# Computed electron affinity, band gap and ionisation energy of selected films that contain hydrogen

This table contains 10 films that contain hydrogen together with their electron affinity, band gap and ionisation energy, each calculated with HSE06 as implemented in VASP 6.6.1. Atomic positions and cell parameters were taken from earlier relaxations with PBE.

| crystal | crystal structure | film | electron affinity (eV) | band gap (eV) | ionisation energy (eV) |
|---|---|---|---|---|---|
| LiMgH3(11-20) | R3c | 7.4 Å | 2.10 | 3.961 | 6.1 |
| BaHCl(100) | P4/nmm | 6.6 Å | 1.13 | 4.200 | 5.3 |
| CsH(110) | CsCl type | 5.4 Å | 0.69 | 2.748 | 3.4 |
| Ca2HN(11-20) | P-3m1 | 5.3 Å | 1.69 | 1.218 | 2.9 |
| Sr4HN2F(11-20) | – | 8 Å, H at the surface | 1.36 | 1.437 | 2.8 |
| Li2PdH4(101) | I4/mmm | 14.7 Å | 3.54 | 2.743 | 6.3 |
| RbBH4(001) | F-43m | 10.4 Å | 0.79 | 6.709 | 7.5 |
| Ge3H(0001) | – | 10 Å, H-capped, H at the surface | 3.97 | 0.755 | 4.7 |
| Sr2H3I(11-20) | P-3m1 | 10.6 Å | 1.05 | 3.092 | 4.1 |
| Li2HIO(001) | Pnma | 13.2 Å | 1.75 | 4.768 | 6.5 |

- Of the crystals in the table, RbBH4(001) has the largest band gap (6.709 eV) and Ge3H(0001) the smallest band gap (0.755 eV).
- For most pairs of crystals in the table, the one with the higher ionisation energy also has the larger band gap.
- Although the ionisation energy of Li2PdH4(101) (6.3 eV) is higher than that of BaHCl(100) (5.3 eV), the band gap of Li2PdH4(101) (2.743 eV) is smaller than that of BaHCl(100) (4.200 eV).